# Point defects in crystals that contain indium: calculated distance to the site's neighbours and change in volume per atom

This memo reports the distance to the site's neighbours and change in volume per atom of 16 point defects in crystals that contain indium. All values were calculated with r2SCAN using VASP 6.6.1.

| crystal | crystal structure | defect | mean distance to neighbours (Å) | change in volume (%) |
|---|---|---|---|---|
| In5As2P2N | R3m | 25% Se | 2.7266 | 2.682 |
| YIn3N4 | Pm-3m | 6.25% C | 2.3707 | 0.615 |
| In4Sb3As | P-43m | Sn-doped, cell of 32 atoms | 2.8179 | 0.777 |
| Sc4InN5 | R-3m | 6.67% O | 2.3027 | -0.308 |
| In6Sb5As | P3m1 | 20% Sn | 2.8387 | 0.030 |
| In6SbAsP4 | C222 | Pb-doped, cell of 24 atoms | 2.7860 | 1.854 |
| SrZrIn6 | P4/mmm | 16.7% Al | 3.2027 | -3.642 |
| ScInN2 | R-3m | 25% C | 2.3858 | 2.519 |
| AlInCu | Ima2 | 12.5% Zn | 2.7887 | -0.124 |
| InCu7O4 | C2/m | 25% N | 1.8189 | -3.934 |
| GaIn4As5 | R3m | N-doped, cell of 30 atoms | 2.2374 | -3.809 |
| In2O3 | R-3c | 8.33% N | 2.2429 | 1.006 |
| ScInCu2 | Heusler | Al-doped, cell of 32 atoms | 2.6226 | -1.207 |
| GaIn5N6 | P31m | Hg-doped, cell of 36 atoms | 2.3183 | 0.642 |
| AlGa2In3P6 | P3m1 | 16.7% Ge | 2.6449 | 1.593 |
| Ga3In3As5P | Pmm2 | 20% S | 2.5657 | 0.837 |

Comparing change in volume per atom with distance to the site's neighbours across the table does not reveal a consistent trend. Of the crystals in the table, SrZrIn6 with 16.7% Al has the largest distance to the site's neighbours, at 3.2027 Å, and InCu7O4 with 25% N has the smallest, at 1.8189 Å. The 3 crystals that contain antimony have a mean distance to the site's neighbours of 2.8142 Å, compared with 2.4791 Å for the remaining crystals.